Effective hole mass, band gap and effective electron mass of crystals of three elements

Using VASP 6.6.1 at the PBE+rVV10L level, we have calculated the effective hole mass, band gap and effective electron mass of 6 crystals of three elements, and the table below sets them side by side. All crystal structures had first been relaxed with PBE, and the calculations were then carried out on those structures. The mean atomic mass in the table is not a result of the calculations but follows directly from the formula.

```
crystal,hole mass (mₑ),band gap (eV),mean atomic mass (u),electron mass (mₑ)
Mn2AsCl (P-6m2),0.8,0.60,55.1,1.69
ZnAl2S4 (spinel),0.6,2.43,35.4,0.43
Sc3In2N5 (R-3m),0.4,1.18,43.5,0.62
Zn6SeS5 (P3m1),0.4,1.43,52.6,0.15
Ga5InP6 (Cm),0.2,1.08,54.1,0.09
ZnCdTe2 (R3m),0.1,0.58,108.2,0.06
```

The band gap ranges from 0.58 eV for ZnCdTe2 up to 2.43 eV for ZnAl2S4. On the whole, crystals with a larger band gap tend to have a lower mean atomic mass, although the trend is not without exceptions. The tendency does not hold for Zn6SeS5 and Sc3In2N5. With a larger band gap (1.43 eV against 1.18 eV), Zn6SeS5 still has a higher mean atomic mass (52.6 u against 43.5 u).